The table lists the Poisson's ratio, transverse speed of sound, bulk modulus and Young's modulus of 9 crystals that contain yttrium, calculated with MACE-MPA-0 in MACE 0.3.16.

| crystal | Poisson's ratio | transverse speed of sound (km/s) | bulk modulus (GPa) | Young's modulus (GPa) |
|---|---|---|---|---|
| YTaO4 (P2_1/c) | 0.2942 | 3.53 | 178.60 | 220.6 |
| YN (rock salt) | 0.1953 | 4.58 | 157.92 | 288.7 |
| Y6TaNbO14 (C2/m) | 0.2688 | 3.88 | 157.56 | 218.6 |
| Y5In3O12 (P1) | 0.3233 | 3.09 | 141.10 | 149.6 |
| YGaO3 (Pnma) | 0.3011 | 3.68 | 178.25 | 212.7 |
| YTaWMo3 (R3m) | 0.3602 | 2.24 | 181.25 | 152.1 |
| YSc2N3 (Cmcm) | 0.1943 | 5.46 | 186.84 | 342.7 |
| YCo4Ni (Cmmm) | 0.3132 | 2.88 | 148.30 | 166.2 |
| YAl3N4 (Cmmm) | 0.2407 | 5.44 | 218.73 | 340.3 |

With 342.7 GPa, the Young's modulus of YSc2N3 is the highest in the set. With 149.6 GPa, that of Y5In3O12 is the lowest. Crystals with a higher Poisson's ratio tend to have a lower Young's modulus, although not without exception. An exception is YTaO4: its Poisson's ratio is higher than that of Y6TaNbO14 (0.2942 against 0.2688), yet its Young's modulus is higher (220.6 GPa against 218.6 GPa).